## Calculated band gap and formation energy of crystals that contain yttrium

For 12 crystals that contain yttrium, the band gap and formation energy were calculated with PBE using ABINIT 10.8.3. The results are tabulated below. Unlike the other columns, the mean atomic mass came from the formula rather than from the calculations.

| crystal | structure | mean atomic mass (u) | band gap (eV) | formation energy (eV/atom) |
|---|---|---|---|---|
| Y4Sc2GaInN8 | Pm | 46 | 0.754 | -1.2340 |
| Y3Al3Ga2N8 | P3m1 | 37 | 1.491 | -1.0088 |
| Y3CuAu2 | P-3m1 | 121 | 0.000 | -0.6740 |
| YAl2InN4 | Pmm2 | 39 | 0.508 | -0.8535 |
| YCuTeO | P3m1 | 74 | 0.000 | -1.5158 |
| YSc3N | Pm-3m | 48 | 0.000 | -0.5262 |
| Li2Y2MgSn | P-6m2 | 56 | 0.000 | -0.2748 |
| Y2AsPO8 | I-4m2 | 34 | 4.229 | -2.6754 |
| Y2TaNbO8 | P2 | 48 | 3.576 | -3.2087 |
| YAgO2 | R-3m | 57 | 1.120 | -2.0940 |
| YCo4Si | P-6m2 | 59 | 0.000 | -0.3556 |
| YAl3N4 | P3m1 | 28 | 2.324 | -1.2467 |

For the 4 entries that contain oxygen, the mean band gap came to 2.231 eV. For the others it came to 0.635 eV. The band gap mostly fell as the formation energy rose across the table. An exception appeared between Y3Al3Ga2N8 and YCuTeO. The formation energy was -1.0088 eV/atom for Y3Al3Ga2N8 and -1.5158 eV/atom for YCuTeO, but the band gap was 1.491 eV and 0.000 eV, so the band gap of Y3Al3Ga2N8 was larger.